## A table of minimum direct gap, density and formation energy for crystals that contain sulfur

Here are 8 crystals that contain sulfur, each with its minimum direct gap, density and formation energy as calculated with PBE+D4 in VASP.

<table>
<tr><th>crystal</th><th>structure</th><th>minimum direct gap (eV)</th><th>density (g/cm³)</th><th>formation energy (eV/atom)</th></tr>
<tr><td>Hg3SeS2</td><td>C2</td><td>0.892</td><td>8.39</td><td>−0.19</td></tr>
<tr><td>CdHgS2</td><td>P3m1</td><td>0.246</td><td>6.12</td><td>−0.44</td></tr>
<tr><td>ZnHgS2</td><td>P3m1</td><td>0.446</td><td>6.08</td><td>−0.51</td></tr>
<tr><td>Cd3SeS2</td><td>C2</td><td>0.669</td><td>6.04</td><td>−0.58</td></tr>
<tr><td>GaInS2</td><td>R3m</td><td>0.925</td><td>4.39</td><td>−0.62</td></tr>
<tr><td>Ga3InS4</td><td>P3m1</td><td>1.278</td><td>4.20</td><td>−0.67</td></tr>
<tr><td>Al5CuS8</td><td>F-43m</td><td>1.585</td><td>3.11</td><td>−1.14</td></tr>
<tr><td>Al2SeS</td><td>P-6m2</td><td>2.350</td><td>3.00</td><td>−0.78</td></tr>
</table>

Of all entries, Hg3SeS2 has the highest formation energy (−0.19 eV/atom) and Al5CuS8 the lowest formation energy (−1.14 eV/atom). On the whole, the formation energy and the density rise together, though not in every case. Al2SeS and Al5CuS8 are an exception. Al2SeS has a higher formation energy than Al5CuS8 (−0.78 eV/atom and −1.14 eV/atom), but a lower density (3.00 g/cm³ and 3.11 g/cm³). The mean formation energy is −0.38 eV/atom among the 3 crystals that contain mercury and −0.76 eV/atom among the others.